**Calculated maximum zone-centre phonon frequency without LO shift, volume per atom and longitudinal speed of sound of crystals that contain nitrogen**

For 15 crystals that contain nitrogen, the maximum zone-centre phonon frequency without LO shift, volume per atom and longitudinal speed of sound were calculated with MACE-MPA-0 using MACE. The results are given in the table below.

| crystal | structure | max. phonon at Γ, no LO shift (cm⁻¹) | volume per atom (Å³) | longitudinal speed of sound (km/s) |
|---|---|---|---|---|
| CuSeCN | R3m | 2205.44 | 19.819 | 4.08 |
| Sc3Al2GaN6 | Cm | 710.14 | 12.582 | 7.55 |
| Ti5Mo2C3N4 | Cm | 636.94 | 9.870 | 9.11 |
| NbMo7N8 | P3m1 | 635.91 | 10.110 | 7.94 |
| AlGaIn4N6 | Cm | 631.43 | 14.248 | 5.86 |
| Sc5In2N7 | C2/m | 601.88 | 11.810 | 7.91 |
| YSc2GaN4 | R-3m | 590.06 | 11.823 | 7.61 |
| Sc3AlIn3N7 | Cm | 568.80 | 11.732 | 7.28 |
| Y3Sc2InN6 | C2/m | 565.04 | 13.416 | 7.52 |
| HfTi2Ta2N5 | R3m | 533.83 | 10.502 | 6.00 |
| In5AsP3N | R3m | 510.88 | 24.907 | 4.56 |
| HfTa2N3 | P-6 | 509.79 | 11.673 | 5.27 |
| ScInN2 | P4/mmm | 466.61 | 12.254 | 7.25 |
| TiWN | P3m1 | 370.18 | 11.997 | 4.68 |
| Pt2IN | P-4m2 | 367.35 | 19.288 | 2.88 |

The longitudinal speed of sound tended to be lower where the volume per atom was larger, with some exceptions. For Sc3Al2GaN6 and HfTa2N3, the relation was reversed: Sc3Al2GaN6 had the larger volume per atom (12.582 Å³, compared with 11.673 Å³), yet its longitudinal speed of sound (7.55 km/s) was higher than that of HfTa2N3 (5.27 km/s). YSc2GaN4 and HfTi2Ta2N5 also ran counter to the tendency, in that YSc2GaN4 had a larger volume per atom than HfTi2Ta2N5 (11.823 Å³ and 10.502 Å³, respectively) but a longitudinal speed of sound that was higher (7.61 km/s compared with 6.00 km/s). The crystals Sc5In2N7 and TiWN had nearly the same volume per atom (11.810 Å³ and 11.997 Å³) but clearly different values of longitudinal speed of sound (7.91 km/s and 4.68 km/s). Among these crystals, the longitudinal speed of sound reached its maximum of 9.11 km/s for Ti5Mo2C3N4 and its minimum of 2.88 km/s for Pt2IN. For the 6 crystals that contain scandium, the longitudinal speed of sound averaged 7.52 km/s. The other crystals averaged 5.60 km/s.